Worked example: mean nearest-neighbour distance, formation energy and band gap of crystals of space group I4_1/amd that contain silicon

Using r2SCAN as implemented in VASP, the mean nearest-neighbour distance, formation energy and band gap were calculated for 10 crystals of space group I4_1/amd that contain silicon. The results are shown below.

| crystal | mean nearest-neighbour distance (Å) | formation energy (eV/atom) | band gap (eV) |
|---|---|---|---|
| SrSi2 | 2.612 | -0.4102 | 0.0 |
| CaSi2 | 2.556 | -0.3946 | 0.0 |
| SiGe2 | 2.408 | 0.0154 | 0.7 |
| ZrSiSe4 | 2.353 | -0.8933 | 1.1 |
| HfSiSe4 | 2.347 | -0.8457 | 1.1 |
| HfSiS4 | 2.201 | -1.1699 | 2.1 |
| ThSiO4 | 1.761 | -3.6774 | 5.6 |
| SiO2 | 1.760 | -2.8467 | 7.2 |
| ZrSiO4 | 1.710 | -3.4703 | 5.2 |
| HfSiO4 | 1.704 | -3.5280 | 6.0 |

On the whole, the band gap decreases as the formation energy increases. Check SiO2 and ThSiO4 for yourself. SiO2 has the higher formation energy (-2.8467 eV/atom, against -3.6774 eV/atom for ThSiO4), yet its band gap (7.2 eV) is larger than that of ThSiO4 (5.6 eV). The 4 crystals that contain oxygen have a mean formation energy of -3.3806 eV/atom. The others have a mean of -0.6164 eV/atom.